## Results for point defects in crystals that contain titanium: change in volume per atom and distance to the site's neighbours

Below are 9 point defects in crystals that contain titanium. Their change in volume per atom and distance to the site's neighbours come from calculations with PET-OMat-S, run in UPET 0.3.1.

| crystal | crystal structure | defect | change in volume (%) | mean distance to neighbours (Å) |
|---|---|---|---|---|
| TiO2 | Pnnm | N-doped, −1.5% biaxial strain in the (100) plane, cell of 48 atoms | 0.167 | 1.9081 |
| HfTiO4 | P2_1/m | Zr-doped, cell of 24 atoms | 3.080 | 2.0393 |
| Hf5TiN6 | P-3m1 | 4.17% C | 0.333 | 2.1875 |
| PbTiO3 | P4mm | Cl-doped, cell of 30 atoms | 8.023 | 2.4689 |
| TiVO4 | Cmmm | 25% Cl | 21.948 | 2.5077 |
| TiSn3S8 | R-3m | As-doped, cell of 24 atoms | 1.729 | 2.7613 |
| TiSi2 | Cmcm | 12.5% Ga | 1.536 | 2.7920 |
| TiNbSi4 | Pmma | 12.5% Ga | 1.363 | 2.7992 |
| Ti4AlSi3 | I4/mmm | 8.33% As | 0.793 | 2.8027 |

Of all the crystals here, TiVO4 with 25% Cl has the largest change in volume per atom, with 21.948 %. The smallest change in volume per atom is found for N-doped TiO2, with 0.167 %. We find no clear trend connecting change in volume per atom and distance to the site's neighbours for these crystals. The 4 crystals that contain oxygen have a mean change in volume per atom of 8.305 %. For the rest, the mean is 1.151 %.